For this table I ran SevenNet with SevenNet-l3i5 on 9 crystals that contain silicon and took their estimated Vickers hardness, longitudinal speed of sound and elastic constant C13 from the output.

| crystal | structure | estimated Vickers hardness (GPa) | longitudinal speed of sound (km/s) | C13 (GPa) |
|---|---|---|---|---|
| Si3Sn7 | R3m | 2 | 3.62 | 28.45 |
| Si7Sn5 | P3m1 | 4 | 4.75 | 39.82 |
| SiGeSn2 | P-4m2 | 3 | 4.14 | 42.62 |
| SiGe5N8 | R-3m | 23 | 8.49 | 102.59 |
| Si5Ge6Sn | P3m1 | 5 | 5.10 | 41.82 |
| Si2GeSn3 | P3m1 | 3 | 4.03 | 31.92 |
| SiGeSn2 | R3m | 3 | 4.01 | 46.56 |
| Si3Ge7 | R3m | 5 | 5.18 | 45.52 |
| SiC | R3m | 19 | 10.82 | 86.30 |

I see a general trend: a higher estimated Vickers hardness usually comes with a higher elastic constant C13. An exception I noticed is Si5Ge6Sn: its estimated Vickers hardness of 5 GPa is above the 3 GPa of SiGeSn2 (R3m), but its elastic constant C13, 41.82 GPa, is lower than the 46.56 GPa I get for SiGeSn2 (R3m). The spread in elastic constant C13 is set by SiGe5N8, at 102.59 GPa, and Si3Sn7, at 28.45 GPa. Split by whether they contain tin, the crystals give mean elastic constants C13 of 38.53 GPa (those 6) and 78.14 GPa (the rest).